# Data set of single layers: ionisation energy and effective electron mass

This table lists the ionisation energy and effective electron mass of 10 single layers. All values were calculated with LDA in SIESTA. The structures used here are not relaxed with the same method. They were relaxed earlier with PBE+D3(BJ).

```
crystal   ionisation energy (eV)  electron mass (mₑ)
HfS2                         6.5               0.396
Pd3P2S8                      6.4               1.711
SnSeS                        6.4               0.325
GaS                          6.3               0.538
Bi2Se3                       6.3               0.105
GeP                          5.7               0.257
WMoSe4                       5.6               0.514
Sb2Se3                       5.4               0.140
PbO                          4.9               0.312
MnBi2Te4                     4.8               0.801
```

The effective electron mass ranges from 0.105 mₑ for Bi2Se3 to 1.711 mₑ for Pd3P2S8. We see no clear connection between the ionisation energy and the effective electron mass of these crystals.